**Data set: Young's modulus, mean nearest-neighbour distance, Poisson's ratio and bulk modulus of crystals that contain tin**

This table lists the Young's modulus, mean nearest-neighbour distance, Poisson's ratio and bulk modulus of 9 crystals that contain tin. We calculate all values with r2SCAN+D3(BJ) in the unnamed plane-wave code.

| crystal | Young's modulus (GPa) | mean nearest-neighbour distance (Å) | Poisson's ratio | bulk modulus (GPa) |
|---|---|---|---|---|
| BeCdSn2P4 (I-4) | 105.20 | 2.321 | 0.2642 | 74 |
| GeSnSe2S2 (Pm) | 55.24 | 2.513 | 0.2463 | 36 |
| ZnSn2O3 (P2_1/m) | 52.73 | 2.064 | 0.2534 | 36 |
| TiSn2TeSeS4 (Cm) | 46.98 | 2.546 | 0.2434 | 31 |
| SnS2 (P4_2/nmc) | 37.43 | 2.414 | 0.2811 | 28 |
| Sn4TeS7 (Fmm2) | 34.29 | 2.443 | 0.2884 | 27 |
| SnTeS (P4_2mc) | 27.18 | 2.562 | 0.3270 | 26 |
| TiSn2Te2S4 (C2/m) | 42.35 | 2.579 | 0.2296 | 26 |
| Sn2Te3S (Fmm2) | 25.49 | 2.613 | 0.3239 | 24 |

The mean nearest-neighbour distance and the bulk modulus tend to move in opposite directions: a larger mean nearest-neighbour distance usually comes with a lower bulk modulus. Compare GeSnSe2S2 with SnS2: GeSnSe2S2 has a larger mean nearest-neighbour distance (2.513 Å against 2.414 Å), and still its bulk modulus is higher (36 GPa against 28 GPa). One more exception comes from TiSn2TeSeS4 and Sn4TeS7. Although TiSn2TeSeS4 has the larger mean nearest-neighbour distance, 2.546 Å compared with 2.443 Å, its bulk modulus of 31 GPa is higher than the 27 GPa of Sn4TeS7. The mean nearest-neighbour distance ranges from 2.064 Å for ZnSn2O3 to 2.613 Å for Sn2Te3S.